Table: longitudinal speed of sound, density and shear modulus for crystals that contain germanium

Here we have 12 crystals that contain germanium. For each one the table gives the longitudinal speed of sound, density and shear modulus. These are calculated values, from PBEsol runs in the unnamed plane-wave code.

```
crystal       structure  longitudinal speed of sound (km/s)  density (g/cm³)  shear modulus (GPa)
Ca3GeS             Imma                                 4.9            2.712                   17
TiSiGeSnO8           P1                                 3.1            2.917                   13
MgZnSiGeP4          I-4                                 6.4            3.218                   40
Mg2GeSnAs2P2         C2                                 4.9            3.805                   25
FeSiGe           I4/mmm                                 6.8            6.633                  109
ZrTiGe            P-62m                                 6.2            6.641                   84
BaCuGe3            Fmm2                                 4.3            6.790                   43
Al3Ni4Ge          Im-3m                                 6.2            6.845                   66
Ti2MoGe2         P4/mbm                                 6.3            7.341                   91
GePb           wurtzite                                 3.0            7.376                   19
Ti2TaGe6           C222                                 5.8            8.452                  110
ZrMnIrGe          F-43m                                 5.2           11.708                   77
```

- In this set, Ti2TaGe6 has the highest shear modulus: 110 GPa. TiSiGeSnO8 lies at the other end, with 13 GPa.
- A rough rule holds in this set. A higher shear modulus tends to come with a higher longitudinal speed of sound. Treat it as a tendency only.
- Here is a case that breaks the rule. Ti2TaGe6 has a shear modulus of 110 GPa, MgZnSiGeP4 one of 40 GPa. So the shear modulus is higher for Ti2TaGe6. Its longitudinal speed of sound is 5.8 km/s, though, and that is lower than 6.4 km/s for MgZnSiGeP4.